Using the unnamed code with PBE, I calculated the volume per atom, density, band gap and formation energy of 10 crystals of space group Cc, and these are the values.

```
crystal	volume per atom (Å³)	density (g/cm³)	band gap (eV)	formation energy (eV/atom)
BaSrIn2O5	16.79	5.88	1.0	-2.068
Lu4NbAlO10	14.45	7.04	3.5	-3.194
Au2BiSbTe4	31.26	8.20	0.0	-0.094
Si3Ge3N8	11.71	4.20	3.1	-0.523
Lu4NbGaO10	14.87	7.13	3.4	-3.021
Lu4NbInO10	15.72	7.05	2.9	-2.940
Li2GeSe3	24.38	3.67	1.6	-0.794
FeCoB2	7.83	7.23	0.0	-0.361
W2CO	10.73	15.31	0.0	-0.258
NiPtSi2	13.86	9.28	0.0	-0.582
```

The formation energy and the band gap tend to run against each other: a higher formation energy mostly comes with a smaller band gap. Compared with BaSrIn2O5, Si3Ge3N8 has a higher formation energy (-0.523 eV/atom against -2.068 eV/atom) and still a band gap that is larger (3.1 eV against 1.0 eV). Replacing one element by the next in its group, as in Lu4NbAlO10 3.5 eV, Lu4NbGaO10 3.4 eV, Lu4NbInO10 2.9 eV, lowers the band gap at each step. Taking the 3 crystals that contain lutetium separately, I get a mean band gap of 3.3 eV. The other crystals average 0.8 eV.

Measured volumes are usually slightly smaller than those from PBE, so the densities here are likely slightly too low.